### Formation energy, band gap and mean nearest-neighbour distance of crystals that contain magnesium

The table lists formation energy, band gap and mean nearest-neighbour distance for 9 crystals that contain magnesium. All values were calculated with PBEsol in VASP.

```
crystal             formation energy (eV/atom)  band gap (eV)  mean nearest-neighbour distance (Å)
LuMg (WC type)                            0.09            0.0                                3.280
LuYMg6 (P4/mmm)                          −0.04            0.0                                3.236
BaMg2Sb2 (Cmc2_1)                        −0.70            0.0                                2.972
Mg4AlSb (R-3m)                           −0.09            0.0                                2.804
Mg3Mn2Ni (P4/mmm)                         0.24            0.0                                2.703
Mg3SbP (Pmm2)                            −0.43            0.2                                2.660
MgHfAg2Se4 (P-3m1)                       −0.59            0.0                                2.488
MgAl3GaCdO8 (R3m)                        −2.59            3.1                                1.949
LiMgPO4 (Pnma)                           −2.66            5.5                                1.696
```

The formation energy of Mg3Mn2Ni is 0.24 eV/atom, the highest here. The formation energy of LiMgPO4 is −2.66 eV/atom, the lowest here. A larger band gap mostly goes with a lower formation energy in this table. Compare Mg3SbP with BaMg2Sb2. Mg3SbP has the larger band gap (0.2 eV against 0.0 eV), but its formation energy is higher (−0.43 eV/atom against −0.70 eV/atom).

Measured band gaps are usually larger than those from PBEsol.